The table lists Young's modulus and elastic constant C33 for 14 crystals that contain selenium, calculated with r2SCAN+rVV10 in the unnamed code.

```
crystal,Young's modulus (GPa),C33 (GPa)
Bi5AsTe3Se3 (P3m1),54.79,38.5
CdCoSe2 (P-4m2),33.89,20.7
InSe (P6_3/mmc),38.42,34.8
GaCuSe2 (P-4m2),82.59,100.3
ZrSeS (P3m1),59.84,36.7
Zr2SeS3 (P3m1),61.15,36.8
WMoSe2S2 (P-6m2),94.31,48.0
ZnCoSe2 (P-4m2),40.74,23.0
CaPd5Se (P4/mmm),112.82,180.4
Zn2TeSe (P3m1),68.68,116.4
PbAs2Te2Se2 (R-3m),59.09,40.3
As2Te2Se (R-3m),57.74,36.1
PtSeO (P3m1),127.79,80.7
CdSn2Se2S (P3m1),66.03,77.8
```

Crystals with a higher elastic constant C33 tend to have a higher Young's modulus as well. The tendency does not hold for Bi5AsTe3Se3 compared with ZrSeS. With elastic constant C33 values of 38.5 GPa and 36.7 GPa, their Young's moduli are 54.79 GPa and 59.84 GPa, so the Young's modulus of Bi5AsTe3Se3 is lower.

A second exception is Zn2TeSe against WMoSe2S2: the elastic constant C33 of Zn2TeSe is higher (116.4 GPa against 48.0 GPa), yet its Young's modulus is lower (68.68 GPa against 94.31 GPa). The highest elastic constant C33 in the table belongs to CaPd5Se (180.4 GPa), the lowest to CdCoSe2 (20.7 GPa).